## Films with (10-10) faces: ionisation energy, minimum direct gap and electron affinity

For 12 films with (10-10) faces, the ionisation energy, minimum direct gap and electron affinity were calculated with r2SCAN in GPAW 26.7.0 and collected in the table below. Structural relaxation had been carried out earlier with a different method, PBEsol.

```
crystal,crystal structure,film,ionisation energy (eV),minimum direct gap (eV),electron affinity (eV)
Li2HfF6(10-10),P-31m,12.9 Å,9.27,8.4,0.91
Li3N(10-10),P6/mmm,9.4 Å,2.87,1.4,1.69
SiC(10-10),P6_3mc,"10.7 Å, H-capped",5.21,3.0,2.22
ZnTe(10-10),–,"7 Å, Te at the surface",5.40,2.3,3.15
Zn2TeSe(10-10),–,"7 Å, Se at the surface",5.93,2.4,3.52
AlGaCu2O4(10-10),P-3m1,5.0 Å,4.97,2.1,3.69
Sn(10-10),P6_3/mmc,"8.0 Å, H-capped",4.70,1.0,3.75
GaN(10-10),wurtzite,13.8 Å,5.97,2.2,3.81
AlP(10-10),wurtzite,6.7 Å,6.01,2.5,3.89
Cd3TeSe2(10-10),–,"11 Å, Te at the surface",5.28,1.1,4.17
CdSe(10-10),–,"11 Å, Se at the surface",5.91,1.6,4.35
BP(10-10),wurtzite,11.0 Å,5.15,1.7,4.44
```

A higher ionisation energy mostly went together with a larger minimum direct gap. The tendency did not hold for GaN(10-10) and SiC(10-10). With a higher ionisation energy (5.97 eV against 5.21 eV), GaN(10-10) nevertheless had the smaller minimum direct gap of the two (2.2 eV against 3.0 eV). Another exception was found for Cd3TeSe2(10-10) and AlGaCu2O4(10-10). Although Cd3TeSe2(10-10) had the higher ionisation energy, at 5.28 eV compared with 4.97 eV for AlGaCu2O4(10-10), its minimum direct gap (1.1 eV) was smaller than that of AlGaCu2O4(10-10) (2.1 eV).